For 17 crystals that contain tantalum, we calculated the Fermi velocities with LDA in Elk, and the results are listed in the table. The structures used here had already been relaxed with another method, PBEsol. Unlike the other columns, the mean atomic mass needs no calculation, since the formula alone fixes it.

| crystal | structure | mean atomic mass (u) | mean Fermi velocity (×10⁵ m/s) |
|---|---|---|---|
| Ta2Nb | CdI2 type | 151.6 | 3.889 |
| ZrTaGe2 | Pmm2 | 104.4 | 5.331 |
| TaB2 | P6/mmm | 67.5 | 8.985 |
| TaSi | I-4m2 | 104.5 | 6.117 |
| TaAs2 | I4/mmm | 110.3 | 9.043 |
| TiTaRu2 | Heusler | 107.7 | 3.520 |
| TaNbC2 | P-6m2 | 74.5 | 3.754 |
| TaN | zinc blende | 97.5 | 3.980 |
| TaC | P6_3/mmc | 96.5 | 6.353 |
| TaW2 | I4/mmm | 182.9 | 8.332 |
| TaNbP2 | P-6m2 | 84.0 | 3.599 |
| TaMo | P4/nmm | 138.4 | 7.363 |
| Ta2W | Fmmm | 181.9 | 5.713 |
| TaAlCoIr | P4mm | 114.8 | 4.491 |
| TaNbC | P3m1 | 95.3 | 3.375 |
| TaSiSnC | Pmm2 | 84.9 | 3.787 |
| TaAlCoPt | P4mm | 115.5 | 3.550 |

Sorting the table by Fermi velocity does not put the mean atomic mass in any recognisable order. Averaged over the 4 crystals that contain niobium, the Fermi velocity is 3.654 ×10⁵ m/s, compared with 5.890 ×10⁵ m/s for the remaining ones. The Fermi velocity runs from 3.375 ×10⁵ m/s for TaNbC up to 9.043 ×10⁵ m/s for TaAs2.